This table gives the elastic constant C33, Poisson's ratio and mean nearest-neighbour distance for 11 crystals that contain tin. The values come from calculations with PET-OMat-S+D3(BJ), done in UPET 0.3.1.

<table>
<tr><th>crystal</th><th>structure</th><th>C33 (GPa)</th><th>Poisson's ratio</th><th>mean nearest-neighbour distance (Å)</th></tr>
<tr><td>TiSi8SnC10</td><td>R3m</td><td>477</td><td>0.23</td><td>1.8981</td></tr>
<tr><td>ZrHfSnS6</td><td>P3m1</td><td>46</td><td>0.23</td><td>2.5580</td></tr>
<tr><td>HfSnSe3S</td><td>P3m1</td><td>43</td><td>0.24</td><td>2.6544</td></tr>
<tr><td>GeSnSeS3</td><td>P3m1</td><td>39</td><td>0.28</td><td>2.5341</td></tr>
<tr><td>ZrSn2Se2S4</td><td>P3m1</td><td>39</td><td>0.26</td><td>2.6080</td></tr>
<tr><td>SnS2</td><td>CdI2 type</td><td>31</td><td>0.25</td><td>2.5825</td></tr>
<tr><td>PtSn2SeS5</td><td>P3m1</td><td>31</td><td>0.26</td><td>2.5390</td></tr>
<tr><td>ZrSn3Se8</td><td>P-3m1</td><td>31</td><td>0.30</td><td>2.7156</td></tr>
<tr><td>TiSn2S6</td><td>P-3m1</td><td>31</td><td>0.28</td><td>2.5256</td></tr>
<tr><td>SnPbBr6</td><td>R3</td><td>19</td><td>0.30</td><td>2.6973</td></tr>
<tr><td>SnPbCl6</td><td>R3</td><td>17</td><td>0.32</td><td>2.5218</td></tr>
</table>

- The elastic constant C33 of TiSi8SnC10 is 477 GPa, the highest in the table. The elastic constant C33 of SnPbCl6 is 17 GPa, the lowest.
- Most crystals with a higher Poisson's ratio have a lower elastic constant C33. The rule is not strict.
- The tendency fails for GeSnSeS3 and SnS2. Of the two, GeSnSeS3 has the higher Poisson's ratio, with 0.28 against 0.25. But the elastic constant C33 of GeSnSeS3 is higher: 39 GPa against 31 GPa.